### Survey of effective electron mass and band gap across crystals of three elements

The table below gives the effective electron mass and band gap of 6 crystals of three elements, calculated with r2SCAN in VASP. The mean atomic mass is not a calculated result but follows directly from the chemical formula.

| crystal | mean atomic mass (u) | electron mass (mₑ) | band gap (eV) |
|---|---|---|---|
| Cd4HgTe5 (Imm2) | 129 | 0.07 | 0.8 |
| MnCdSe2 (Cm) | 81 | 0.17 | 1.5 |
| AlAuO2 (P6_3/mmc) | 64 | 0.57 | 1.0 |
| SrNiO3 (P6_3/mmc) | 39 | 1.37 | 1.6 |
| Si3SnC2 (P321) | 38 | 0.39 | 1.1 |
| KSbF6 (Fm-3m) | 34 | 1.07 | 6.5 |

There is a general tendency for the mean atomic mass to be lower where the band gap is larger, although the pattern is not strict. An exception is MnCdSe2 compared with AlAuO2: although the band gap of MnCdSe2 is larger (1.5 eV against 1.0 eV), its mean atomic mass is higher (81 u against 64 u).